This report covers 12 crystals that contain phosphorus. Their band gap and volume per atom were obtained from PBEsol+D3(BJ) calculations carried out in SIESTA and are given in the following table. Unlike the other columns, the mean atomic mass was not calculated but derived from the formula.

```
crystal            band gap (eV)  mean atomic mass (u)  volume per atom (Å³)
GaIn5Sb3AsP2 (Pm)            0.0                  95.5                28.755
In2AsP (P-4m2)               0.2                  83.9                26.510
Ga7Sb4P3 (Imm2)              0.2                  76.3                24.405
Mg2SiPbP4 (I-4)              0.8                  51.0                23.088
KCd4P3 (R-3m)                0.0                  72.7                22.599
AlInP2 (P3m1)                1.4                  50.9                22.572
AlGa2As2P (I-4m2)            1.4                  57.9                21.688
CaCd2P2 (P-3m1)              1.1                  65.4                20.936
Al3Ga2P5 (I-4m2)             1.4                  37.5                20.168
GaAlP2 (P-4m2)               1.4                  39.7                20.050
Ca3P2O8 (R-3m)               5.5                  23.9                10.994
PH13C16O2 (P-1)              1.0                   8.4                 9.022
```

Of the crystals in the table, GaIn5Sb3AsP2 has the largest volume per atom, at 28.755 Å³, and PH13C16O2 the smallest, at 9.022 Å³. Crystals with a larger volume per atom tend to have a higher mean atomic mass as well, although the relation is not strict. One departure from the trend concerns Mg2SiPbP4 and CaCd2P2. With a volume per atom of 23.088 Å³, Mg2SiPbP4 lies above CaCd2P2 at 20.936 Å³, but its mean atomic mass, 51.0 u, is lower than that of CaCd2P2, 65.4 u.

Band gaps calculated with PBEsol+D3(BJ) are usually smaller than measured ones.